For 10 films that contain nitrogen, the table gives the electron affinity, minimum direct gap and ionisation energy that GPAW 26.7.0 yields at the HSE06@PBE level. The crystal structures stem from an earlier r2SCAN relaxation.

```
crystal         crystal structure    film  electron affinity (eV)  minimum direct gap (eV)  ionisation energy (eV)
SrZn2N2(11-20)              P-3m1   3.6 Å                   2.508                    1.387                    3.89
YN(001)                 rock salt  22.1 Å                   2.643                    1.305                    3.95
CaLiN(010)                   Pnma   5.4 Å                   2.529                    1.556                    4.02
AlBPN(11-20)                 P3m1  11.1 Å                   3.099                    2.320                    5.42
MgGeN2(11-20)                 R3m   6.4 Å                   3.774                    2.167                    5.94
AlBN2(11-20)                  R3m   5.7 Å                   2.257                    4.149                    6.20
KSeCN(010)                   Pbcm   6.7 Å                   1.656                    4.742                    6.35
MgSiN2(010)                Pna2_1  12.9 Å                   2.050                    4.561                    6.37
NaNO2(110)                   Imm2  12.1 Å                   2.600                    4.462                    7.01
Si3N4(0001)                P6_3/m   5.9 Å                   3.278                    3.735                    7.01
```

The minimum direct gap ranges from 1.305 eV for YN(001) to 4.742 eV for KSeCN(010). Crystals with a higher ionisation energy mostly have a larger minimum direct gap as well. An exception is Si3N4(0001), whose ionisation energy of 7.01 eV is higher than that of KSeCN(010) (6.35 eV), while its minimum direct gap, 3.735 eV, is smaller than that of KSeCN(010), 4.742 eV.